For 8 crystals of space group R-3m, the table gives the mean nearest-neighbour distance and elastic constant C13 calculated with MACE-MPA-0+D3(BJ) in MACE.

```
crystal   mean nearest-neighbour distance (Å)  C13 (GPa)
HfSi5N8                                1.8404        120
Sc3In2N5                               2.2585         94
Mg3Zn2O5                               2.1169         94
SiGe5N8                                1.9051         76
Li7Cu2N3                               1.9641         20
La2GeCl2                               2.9639         16
La2GeI2                                3.1521         12
La2GeBr2                               3.0649          7
```

Where the elastic constant C13 is higher, the mean nearest-neighbour distance tends to be smaller. Sc3In2N5 and Li7Cu2N3 go against this tendency. The elastic constant C13 of Sc3In2N5 is higher (94 GPa against 20 GPa), but its mean nearest-neighbour distance is larger (2.2585 Å against 1.9641 Å). The 3 crystals that contain lanthanum have a mean elastic constant C13 of 12 GPa, the others one of 81 GPa.